**Summary of maximum gap near the Fermi level, defect formation energy and outward shift of the neighbours for gallium vacancies**

All values in the table are calculated. They cover the maximum gap near the Fermi level, defect formation energy and outward shift of the neighbours of 7 gallium vacancies and come from PBE runs in the unnamed plane-wave code.

```
crystal     crystal structure                                      defect  max. gap near the Fermi level (eV)  defect formation energy (eV)  mean outward shift of neighbours (Å)
ScAl3Ga2N6               C2/m                Ga vacancy, cell of 35 atoms                               2.960                         4.418                                   0.1
Sc3AlGa2N6                 Cm  Ga vacancy (site 1 of 2), cell of 35 atoms                               1.952                         6.856                                   0.3
Al3Ga5N8                 P3m1  Ga vacancy (site 5 of 5), cell of 47 atoms                               1.468                         7.020                                   0.2
AlGaO3                    R32                Ga vacancy, cell of 39 atoms                               3.455                         8.401                                   0.2
Al2GaInO6                  R3                Ga vacancy, cell of 39 atoms                               2.638                         8.650                                   0.2
GaBO3                    R-3c                Ga vacancy, cell of 39 atoms                               3.895                         9.544                                   0.1
GaF3                     R-3c                Ga vacancy, cell of 31 atoms                               3.943                        13.710                                   0.0
```

The largest maximum gap near the Fermi level belongs to the Ga vacancy in GaF3 (3.943 eV), the smallest maximum gap near the Fermi level to the Ga vacancy in Al3Ga5N8 (1.468 eV). On the whole, the maximum gap near the Fermi level is smaller where the outward shift of the neighbours is larger. The tendency does not hold for the Ga vacancy in Sc3AlGa2N6 against the Ga vacancy in Al3Ga5N8: the outward shift of the neighbours is larger for the Ga vacancy in Sc3AlGa2N6 (0.3 Å against 0.2 Å), whereas its maximum gap near the Fermi level is larger (1.952 eV against 1.468 eV). The 3 crystals that contain nitrogen have a mean maximum gap near the Fermi level of 2.127 eV, against 3.483 eV for the rest. Each defect is neutral, and its energy assumes atoms are exchanged with the pure elements.